Computed defect formation energy, outward shift of the neighbours and density of states near the Fermi level: point defects in crystals that contain aluminium

For this exercise we took 19 point defects in crystals that contain aluminium and calculated their defect formation energy, outward shift of the neighbours and density of states near the Fermi level with r2SCAN, using VASP. The results are in the table.

<table>
<tr><th>crystal</th><th>crystal structure</th><th>defect</th><th>defect formation energy (eV)</th><th>mean outward shift of neighbours (Å)</th><th>DOS within 0.4 eV of the Fermi level (states/eV per atom)</th></tr>
<tr><td>AlRh3</td><td>P6_3/mmc</td><td>Rh vacancy, cell of 23 atoms</td><td>1.685</td><td>−0.03</td><td>0.903</td></tr>
<tr><td>TiAl4Cu</td><td>Cmmm</td><td>Ti-on-Al antisite (site 5 of 5), cell of 24 atoms</td><td>0.761</td><td>−0.04</td><td>0.462</td></tr>
<tr><td>TiAl2</td><td>I4_1/amd</td><td>Al vacancy (next to 8 Al and 4 Ti), cell of 23 atoms</td><td>1.389</td><td>0.00</td><td>0.461</td></tr>
<tr><td>Al4CuRu</td><td>P4/mmm</td><td>Cu vacancy, cell of 23 atoms</td><td>1.060</td><td>0.03</td><td>0.455</td></tr>
<tr><td>TiAlWC</td><td>P-6m2</td><td>Al vacancy (next to 6 Al and 6 W), cell of 31 atoms</td><td>2.148</td><td>−0.01</td><td>0.441</td></tr>
<tr><td>Zr3Ta3Al2C4</td><td>P-3m1</td><td>Al vacancy, cell of 35 atoms</td><td>3.529</td><td>−0.01</td><td>0.409</td></tr>
<tr><td>AlCo</td><td>CsCl type</td><td>Co vacancy, cell of 31 atoms</td><td>1.373</td><td>−0.06</td><td>0.363</td></tr>
<tr><td>TiAl6W</td><td>C2/m</td><td>Al vacancy (next to 8 Al, 3 Ti and 1 W), cell of 23 atoms</td><td>2.345</td><td>−0.04</td><td>0.358</td></tr>
<tr><td>Al7Cu</td><td>C2/m</td><td>Cu vacancy, cell of 31 atoms</td><td>0.775</td><td>0.00</td><td>0.355</td></tr>
<tr><td>TiTa2NbAl12</td><td>Pmmm</td><td>Al vacancy (site 5 of 6), cell of 31 atoms</td><td>2.428</td><td>−0.03</td><td>0.349</td></tr>
<tr><td>LiAl2Rh</td><td>Heusler</td><td>Al-on-Rh antisite, cell of 32 atoms</td><td>2.155</td><td>0.09</td><td>0.295</td></tr>
<tr><td>SrAl4</td><td>I4/mmm</td><td>Al vacancy (5-fold site), cell of 24 atoms</td><td>0.774</td><td>−0.15</td><td>0.292</td></tr>
<tr><td>Al5Ni4Cu</td><td>P4/m</td><td>Al-on-Ni antisite, cell of 30 atoms</td><td>1.813</td><td>0.12</td><td>0.269</td></tr>
<tr><td>TiTaAl12Mo2</td><td>I4/mmm</td><td>Ta-on-Mo antisite, cell of 32 atoms</td><td>−0.225</td><td>0.01</td><td>0.253</td></tr>
<tr><td>NbAl10Mo</td><td>R-3</td><td>Mo-on-Nb antisite, cell of 48 atoms</td><td>0.029</td><td>−0.02</td><td>0.201</td></tr>
<tr><td>NbAl3</td><td>I4/mmm</td><td>Nb vacancy, cell of 35 atoms</td><td>2.986</td><td>−0.03</td><td>0.201</td></tr>
<tr><td>AlInSbN</td><td>P3m1</td><td>Sb-on-In antisite (3-fold site), cell of 32 atoms</td><td>1.680</td><td>0.08</td><td>0.154</td></tr>
<tr><td>Al2InPN2</td><td>P3m1</td><td>P vacancy, cell of 23 atoms</td><td>2.677</td><td>−0.11</td><td>0.118</td></tr>
<tr><td>Al3Ga3PN5</td><td>P3m1</td><td>P-on-N antisite (site 1 of 5), cell of 36 atoms</td><td>2.834</td><td>0.32</td><td>0.036</td></tr>
</table>

The highest defect formation energy in the table belonged to the Al vacancy in Zr3Ta3Al2C4, with 3.529 eV, and the lowest to the Ta-on-Mo antisite in TiTaAl12Mo2, with −0.225 eV. Sorting the crystals by defect formation energy did not put the density of states near the Fermi level in any clear order. Two crystals with nearly equal defect formation energy were the Rh vacancy in AlRh3 and the Sb-on-In antisite in AlInSbN (1.685 eV and 1.680 eV). Even so, the density of states near the Fermi level of the Rh vacancy in AlRh3 was 0.903 states/eV per atom and that of the Sb-on-In antisite in AlInSbN was 0.154 states/eV per atom. Each defect was neutral, and each defect energy was taken relative to the pure elements with which atoms were exchanged.